Using PBEsol within the unnamed code, we calculated the bulk modulus, minimum optical phonon frequency and c-axis Drude plasma energy of 6 crystals of space group P4mm that contain niobium. The results are collected in the table.

| crystal | bulk modulus (GPa) | min. optical phonon at Γ (cm⁻¹) | c-axis Drude plasma energy (eV) |
|---|---|---|---|
| NbAlNiRu | 203.7 | 145.0 | 4.49 |
| NbCuRhRu | 245.2 | 127.3 | 3.35 |
| NbCuPtRu | 245.1 | 128.6 | 3.25 |
| TiTaNb2 | 166.5 | 92.7 | 6.59 |
| NbGaRhRu | 232.2 | 124.3 | 4.35 |
| Nb2W2CN | 316.0 | 125.3 | 3.83 |

The c-axis Drude plasma energy ranges from 3.25 eV for NbCuPtRu to 6.59 eV for TiTaNb2. With some exceptions, the crystals with a higher bulk modulus show a lower c-axis Drude plasma energy. This tendency is not without exceptions. Although Nb2W2CN has the higher bulk modulus (316.0 GPa against 245.1 GPa for NbCuPtRu), its c-axis Drude plasma energy of 3.83 eV is higher than that of NbCuPtRu, 3.25 eV.